The table below lists the Young's modulus and formation energy of 13 crystals of space group I-42m, calculated with PBEsol in GPAW 26.7.0.

```json
[
  {"crystal": "LiMg2AlSe4", "Young's modulus (GPa)": 42, "formation energy (eV/atom)": -1.1301},
  {"crystal": "Mg2InCuS4", "Young's modulus (GPa)": 57, "formation energy (eV/atom)": -0.9607},
  {"crystal": "Rb2GaInSe4", "Young's modulus (GPa)": 33, "formation energy (eV/atom)": -0.9037},
  {"crystal": "MgGa2Se4", "Young's modulus (GPa)": 47, "formation energy (eV/atom)": -0.7487},
  {"crystal": "Al4SeCN2", "Young's modulus (GPa)": 210, "formation energy (eV/atom)": -0.7284},
  {"crystal": "Zn2GaCuS4", "Young's modulus (GPa)": 93, "formation energy (eV/atom)": -0.7197},
  {"crystal": "InCd2CuS4", "Young's modulus (GPa)": 58, "formation energy (eV/atom)": -0.5747},
  {"crystal": "LiAlCd2Te4", "Young's modulus (GPa)": 36, "formation energy (eV/atom)": -0.5197},
  {"crystal": "BeAg2SnS4", "Young's modulus (GPa)": 60, "formation energy (eV/atom)": -0.4306},
  {"crystal": "BeAg2PbS4", "Young's modulus (GPa)": 47, "formation energy (eV/atom)": -0.3170},
  {"crystal": "In2CdSiAs4", "Young's modulus (GPa)": 76, "formation energy (eV/atom)": -0.1465},
  {"crystal": "AlGaIn2Sb4", "Young's modulus (GPa)": 63, "formation energy (eV/atom)": -0.0955},
  {"crystal": "In4GeBi2Te", "Young's modulus (GPa)": 44, "formation energy (eV/atom)": -0.0218}
]
```

With −0.0218 eV/atom, the formation energy of In4GeBi2Te is the highest in this table. The formation energy of LiMg2AlSe4, −1.1301 eV/atom, is the lowest. In this table, the Young's modulus and the formation energy show no clear relation. Averaged over the 3 crystals that contain magnesium, the formation energy comes to −0.9465 eV/atom. The other crystals average −0.4458 eV/atom.